The table below lists band gap and effective electron mass for 12 crystals of three elements. All values were calculated with PBE+D3 in SIESTA. I took structures that had already been relaxed with PBE.

```
crystal           band gap (eV)  electron mass (mₑ)
LuAl3O6 (R3)               4.87               0.375
Cs2BrCl (C2/m)             4.50               0.388
Si3Ge3N8 (Cc)              3.14               0.412
Si3SnO8 (Imm2)             2.86               0.355
Sn2Bi2O7 (Fd-3m)           2.73               0.399
Cd2B2O5 (P-1)              2.49               0.435
AlInO3 (R3c)               2.26               0.272
Al5As4P (R3m)              1.47               0.330
Al3As2P (P3m1)             1.44               0.328
AlIn5P6 (P31m)             0.98               0.079
InB2P3 (R3)                0.53               0.372
ZnSiS3 (R3c)               0.43               0.158
```

The largest effective electron mass belongs to Cd2B2O5, with 0.435 mₑ. The smallest belongs to AlIn5P6, with 0.079 mₑ. Crystals with a larger band gap mostly have a larger effective electron mass as well. It is a tendency, not a strict rule. LuAl3O6 and Cd2B2O5 go against this. LuAl3O6 has the larger band gap, 4.87 eV against 2.49 eV. Yet its effective electron mass is smaller, 0.375 mₑ against 0.435 mₑ. AlInO3 and InB2P3 form a further exception. AlInO3 has 2.26 eV for its band gap and InB2P3 has 0.53 eV, so the band gap of AlInO3 is larger. Even so, AlInO3 has an effective electron mass of 0.272 mₑ, which is smaller than the 0.372 mₑ of InB2P3. The 3 crystals that contain indium have a mean effective electron mass of 0.241 mₑ. The others average 0.353 mₑ.